**Defect formation energy and maximum shift of a host atom of point defects in crystals that contain niobium**

These are calculated values, not measured ones: defect formation energy and maximum shift of a host atom for 11 point defects in crystals that contain niobium, computed with PET-OMAD-S using UPET 0.3.1.

| crystal | crystal structure | defect | defect formation energy (eV) | max. shift of a host atom (Å) |
|---|---|---|---|---|
| TiNbAl12W2 | I4/mmm | Ti-on-W antisite, cell of 32 atoms | −1.23 | 0.021 |
| TaNbMo2C2 | P3m1 | B interstitial, cell of 25 atoms | −0.07 | 0.079 |
| Ta6Nb | R-3 | Ta-on-Nb antisite, cell of 35 atoms | −0.01 | 0.015 |
| Nb3In | Pm-3n | In-on-Nb antisite, cell of 32 atoms | 0.08 | 0.162 |
| TaNbW5Mo | R3m | W-on-Ta antisite, cell of 32 atoms | 0.17 | 0.021 |
| TiNbSi4 | Amm2 | Nb-on-Ti antisite, cell of 30 atoms | 0.45 | 0.040 |
| Nb2CN | Pmmn | C-on-N antisite, cell of 32 atoms | 1.08 | 0.095 |
| Ti3NbSi4 | Pmmm | Nb vacancy, cell of 31 atoms | 1.43 | 0.174 |
| ScNbH2 | Pmmm | Nb vacancy, cell of 31 atoms | 2.07 | 0.224 |
| Nb3Mo13 | Pm-3m | Mo vacancy (site 4 of 4), cell of 31 atoms | 3.02 | 0.071 |
| NbP | I4_1md | Nb interstitial, cell of 37 atoms | 6.52 | 2.057 |

There is a tendency for the defect formation energy to be higher where the maximum shift of a host atom is larger. Compare the B interstitial in TaNbMo2C2 with the W-on-Ta antisite in TaNbW5Mo: at 0.079 Å against 0.021 Å, the maximum shift of a host atom of the B interstitial in TaNbMo2C2 is larger, while its defect formation energy of −0.07 eV is lower than the 0.17 eV of the W-on-Ta antisite in TaNbW5Mo.

Only neutral defects are considered, with the pure elements as the source and sink of atoms.